Distance to the site's neighbours and maximum gap near the Fermi level of antimony-doped crystals

The following table collects distance to the site's neighbours and maximum gap near the Fermi level for 9 antimony-doped crystals. These are calculated values, obtained with PBEsol using GPAW.

| crystal | crystal structure | defect | mean distance to neighbours (Å) | max. gap near the Fermi level (eV) |
|---|---|---|---|---|
| Si7Ge5 | R3 | Sb-doped, cell of 24 atoms | 2.596 | 0.2 |
| SiGeSnN4 | Cm | Sb-doped, cell of 28 atoms | 2.089 | 1.0 |
| Si11Ge5 | Pm | Sb-doped, cell of 32 atoms | 2.584 | 0.3 |
| SiGe | Imm2 | Sb-doped, +1.2% biaxial strain in the (110) plane, cell of 32 atoms | 2.583 | 0.3 |
| Al5AsP4 | I-4m2 | Sb-doped, cell of 30 atoms | 2.591 | 1.3 |
| CaH2 | Pnma | Sb-doped, cell of 24 atoms | 2.477 | 1.1 |
| Si5Ge3 | Pmm2 | Sb-doped, cell of 32 atoms | 2.593 | 0.3 |
| Ge2SiN4 | Imma | Sb-doped, cell of 28 atoms | 2.068 | 2.0 |
| Al2CS | R3m | Sb-doped, cell of 28 atoms | 2.543 | 1.0 |

Among the crystals in the table, Sb-doped Si7Ge5 has the largest distance to the site's neighbours (2.596 Å), and Sb-doped Ge2SiN4 has the smallest distance to the site's neighbours (2.068 Å). The maximum gap near the Fermi level and the distance to the site's neighbours tend to move in opposite directions: where the maximum gap near the Fermi level is larger, the distance to the site's neighbours is mostly smaller. An exception is Sb-doped Al5AsP4. Its maximum gap near the Fermi level (1.3 eV) is larger than that of Sb-doped SiGeSnN4 (1.0 eV), while its distance to the site's neighbours (2.591 Å) is larger than that of Sb-doped SiGeSnN4 (2.089 Å).